Survey of crystals with the hcp structure: lattice parameter a and Fermi velocity

This table gives calculated lattice parameter a and Fermi velocity for 9 crystals with the hcp structure. The method is vdW-DF-cx, and the program is SIESTA 5.4.2.

| crystal | a (Å) | mean Fermi velocity (×10⁵ m/s) |
|---|---|---|
| Ti | 2.91 | 2.75 |
| Os | 2.74 | 7.98 |
| Cu | 2.53 | 10.27 |
| Au | 2.91 | 13.20 |
| Zn | 2.64 | 14.72 |
| Ag | 2.89 | 13.37 |
| Cd | 2.95 | 13.04 |
| Ru | 2.70 | 6.49 |
| Tl | 3.52 | 11.24 |

- Zn has the highest Fermi velocity in the table, 14.72 ×10⁵ m/s, and Ti has the lowest, at 2.75 ×10⁵ m/s.
- The Fermi velocity does not follow the lattice parameter a in any clear way within this set.
- For Ti and Ag, the lattice parameters a almost match at 2.91 Å and 2.89 Å, yet the Fermi velocities are clearly apart, 2.75 ×10⁵ m/s against 13.37 ×10⁵ m/s.